# Degree of spin polarisation near the Fermi level and density of states near the Fermi level of crystals that contain oxygen

This table gives calculated degree of spin polarisation near the Fermi level and density of states near the Fermi level for 10 crystals that contain oxygen. The method is WC, and the calculations were done in Quantum ESPRESSO 7.5. The structures come from an earlier relaxation with r2SCAN. Unlike the other columns, the mean atomic mass needs no calculation. The formula fixes it.

```
crystal	structure	mean atomic mass (u)	degree of spin polarisation (%)	DOS within 0.2 eV of the Fermi level (states/eV per atom)
Cu2SiO4	I-42m	31	3.5	0.385
BaFeO3	cubic perovskite	48	12.4	0.226
Ba2MnMoO6	Fm-3m	52	20.6	0.225
SrCaRu2O6	I-42m	43	31.5	0.494
CaRu2PbO6	I-42m	55	35.5	0.560
MoO2	P4_2/mnm	43	36.6	0.435
VO2	P4_2/mnm	28	91.5	0.507
NbVO4	Cmmm	35	92.4	0.658
BaSc2FeO6	R-3	38	100.0	0.539
SrSc2FeO6	R-3	33	100.0	0.549
```

In most pairs of crystals, the one with the higher density of states near the Fermi level also has the higher degree of spin polarisation near the Fermi level. Not every crystal fits. Cu2SiO4 has the higher density of states near the Fermi level (0.385 states/eV per atom, against 0.225 states/eV per atom for Ba2MnMoO6) but the lower degree of spin polarisation near the Fermi level (3.5 %, against 20.6 %).